All of the numbers in the following table come from calculations with PBE, run in CP2K 2026.2. They give the distance to the site's neighbours and change in volume per atom of 7 point defects in crystals that contain rubidium.

| crystal | crystal structure | defect | mean distance to neighbours (Å) | change in volume (%) |
|---|---|---|---|---|
| Rb3Mn2Cl7 | I4/mmm | 14.3% O | 1.8494 | -7.814 |
| RbSn2AsBr2 | P-6m2 | Cl-doped, cell of 24 atoms | 3.3063 | -0.896 |
| RbBr | Immm | 6.25% Sr, +3% biaxial strain in the (110) plane | 3.1703 | 0.222 |
| RbCuTe | P4/nmm | 25% Zn, +1% biaxial strain in the (001) plane | 2.8503 | 0.772 |
| RbLuSe2 | R-3m | Cs-doped, cell of 28 atoms | 3.4976 | 0.987 |
| RbWN2F | P4/mmm | 25% C | 2.0914 | 2.612 |
| RbHg4As3 | P4/mmm | 16.7% Se | 2.4491 | 5.039 |

It is worth checking whether the change in volume per atom and the distance to the site's neighbours are related, but in this table there is no clear connection between them.